# Ionisation energy and minimum direct gap for a set of films that contain cadmium

For 11 films that contain cadmium, the ionisation energy and minimum direct gap were calculated with PBE+D3(BJ) using Quantum ESPRESSO 7.5, and the results are collected in the following table. Structural relaxation had already been done with PBEsol, and the calculations use those structures.

| crystal | crystal structure | film | ionisation energy (eV) | minimum direct gap (eV) |
|---|---|---|---|---|
| CdPbSe2(100) | Pmn2_1 | 8.1 Å | 5.176 | 1.36 |
| Be2CdHgS4(11-20) | P3m1 | 9.3 Å | 5.597 | 1.62 |
| CdTe(110) | zinc blende | 11.4 Å | 5.180 | 1.36 |
| Cd2SeS(11-20) | P3m1 | 8.4 Å | 5.944 | 1.75 |
| Cd2HgSe2S(100) | Imm2 | 8.5 Å | 5.604 | 1.09 |
| ZnCdHgTe3(11-20) | P3m1 | 9.0 Å | 5.070 | 1.20 |
| CdS(11-20) | wurtzite | 10.3 Å | 6.038 | 1.78 |
| CdSe(110) | zinc blende | 8.6 Å | 5.658 | 1.40 |
| CdHg4Te4Se(11-20) | R3m | 9.1 Å | 4.974 | 0.73 |
| MgCd2Se3(100) | I-4m2 | 10.7 Å | 5.794 | 1.65 |
| Cd2HgSeS2(11-20) | P3m1 | 8.4 Å | 5.676 | 1.22 |

Of all the entries, CdS(11-20) reaches the highest ionisation energy and CdHg4Te4Se(11-20) the lowest ionisation energy, at 6.038 eV and 4.974 eV respectively. In most cases, a crystal with a higher ionisation energy also has a larger minimum direct gap. For Cd2HgSe2S(100) and CdPbSe2(100) the tendency does not hold. With 5.604 eV, the ionisation energy of Cd2HgSe2S(100) is higher than the 5.176 eV of CdPbSe2(100), yet its minimum direct gap, 1.09 eV, is smaller than 1.36 eV. Be2CdHgS4(11-20) and Cd2HgSe2S(100) have nearly the same ionisation energy, 5.597 eV and 5.604 eV, but clearly different minimum direct gap, 1.62 eV and 1.09 eV.